**Crystals of space group P-3m1, calculated shear modulus and elastic constant C13**

For 18 crystals of space group P-3m1, the shear modulus and elastic constant C13 given below were calculated with SevenNet-0, using SevenNet. The mean atomic mass given in the table derives from the formula alone.

```
crystal,shear modulus (GPa),C13 (GPa),mean atomic mass (u)
Ti3CN2,154.4,212,31
Cu5Au3Sb8,11.9,70,118
Ca2PbH6,23.3,33,33
In8Cu5Au3,14.6,56,114
Hf2TiC3,143.6,168,73
CoAu5Sn6,13.5,67,146
Rb2PtC2,11.7,4,78
TaAl4C4,87.9,92,37
In2Co3,23.0,85,81
Ba3Sc2HfO9,61.6,87,55
Na2PtC2,19.6,-2,53
Al6Co2Ni,43.1,106,38
IrRu6,27.9,269,114
Zr3CN2,114.3,171,52
Ti2NbN3,101.2,217,38
AlCoRh2,26.4,59,73
Zr2NbO6,84.2,176,41
Mg3Bi2,9.6,22,98
```

Of the crystals listed, Ti3CN2 has the highest shear modulus (154.4 GPa) and Mg3Bi2 the lowest (9.6 GPa). In general, the elastic constant C13 is higher where the shear modulus is higher. Hf2TiC3 departs from this tendency: its shear modulus is higher than that of IrRu6 (143.6 GPa against 27.9 GPa), yet its elastic constant C13 is lower (168 GPa against 269 GPa). The 3 crystals that contain titanium have a mean shear modulus of 133.1 GPa, the others a mean of 38.2 GPa.